# Computed work function and density of states near the Fermi level of some films that contain tantalum

The table below lists the work function and density of states near the Fermi level of 13 films that contain tantalum, as calculated with HSE06 in the unnamed plane-wave code. The calculations use structures that had previously been relaxed with r2SCAN.

| crystal | crystal structure | film | work function (eV) | DOS within 0.2 eV of the Fermi level (states/eV per atom) |
|---|---|---|---|---|
| TaAlCo2(110) | Heusler | 4.2 Å | 4.81 | 0.2 |
| Ta2AlC(10-10) | P6_3/mmc | 10.6 Å | 4.21 | 0.3 |
| Y4TaN5(110) | I4 | 10.5 Å | 2.55 | 0.3 |
| Mg2TaPt3(101) | P4/mmm | 11.1 Å | 4.20 | 0.4 |
| TaAlCu2(110) | P4/mmm | 10.1 Å | 4.41 | 0.4 |
| Ta2Ni3(110) | P4/nmm | 8.9 Å | 4.77 | 0.4 |
| TaPd8(100) | I4/mmm | 16.5 Å | 4.66 | 0.5 |
| Hf2TaSi2(100) | P4/mbm | 6.8 Å | 3.91 | 0.5 |
| Ta5CoMo4(110) | P4/mmm | 9.0 Å | 4.79 | 0.6 |
| Zr2TaGe2(100) | P4/mbm | 6.9 Å | 3.78 | 0.6 |
| Ta8Pd(100) | I4/mmm | 9.6 Å | 3.73 | 0.7 |
| Ta3WMo2(110) | P4/mmm | 6.8 Å | 4.81 | 0.8 |
| Ta8Au(001) | I4/mmm | 5.1 Å | 3.71 | 0.9 |

Although Zr2TaGe2(100) and Ta8Au(001) are almost alike in work function (3.78 eV against 3.71 eV), they are clearly apart in density of states near the Fermi level, with 0.6 states/eV per atom and 0.9 states/eV per atom. There is no obvious connection here between work function and density of states near the Fermi level.